Net spin moments per atom across crystals that contain sulfur

These are calculated values, not measured ones: net spin moments per atom for 10 crystals that contain sulfur, computed with HSEsol using the unnamed code. Before these calculations, the structures had been relaxed with PBEsol. The mean atomic mass column needs no calculation, since it is fixed by the formula.

<table>
<tr><th>crystal</th><th>structure</th><th>mean atomic mass (u)</th><th>net moment per atom (μB)</th></tr>
<tr><td>MnHgSeS</td><td>R3m</td><td>92</td><td>0.00</td></tr>
<tr><td>MnCdSeS</td><td>R3m</td><td>70</td><td>0.00</td></tr>
<tr><td>Ba2CrHgS4</td><td>P4/mmm</td><td>82</td><td>0.00</td></tr>
<tr><td>Nb4MnS8</td><td>P6_3/mmc</td><td>53</td><td>0.29</td></tr>
<tr><td>La2FeSnS6</td><td>Fm-3m</td><td>64</td><td>0.42</td></tr>
<tr><td>MnCu2SnS4</td><td>I-42m</td><td>54</td><td>0.62</td></tr>
<tr><td>CrAgS2</td><td>R3m</td><td>56</td><td>0.75</td></tr>
<tr><td>Cr2CdS4</td><td>spinel</td><td>49</td><td>0.86</td></tr>
<tr><td>CaFeSO</td><td>P6_3mc</td><td>36</td><td>1.00</td></tr>
<tr><td>Mn2ZnS3</td><td>Immm</td><td>45</td><td>1.67</td></tr>
</table>

The net spin moment per atom and the mean atomic mass tend to move in opposite directions in this table. The trend breaks for CrAgS2 and Nb4MnS8. Although CrAgS2 has the larger net spin moment per atom of the two (0.75 μB and 0.29 μB), its mean atomic mass is higher, at 56 u against 53 u.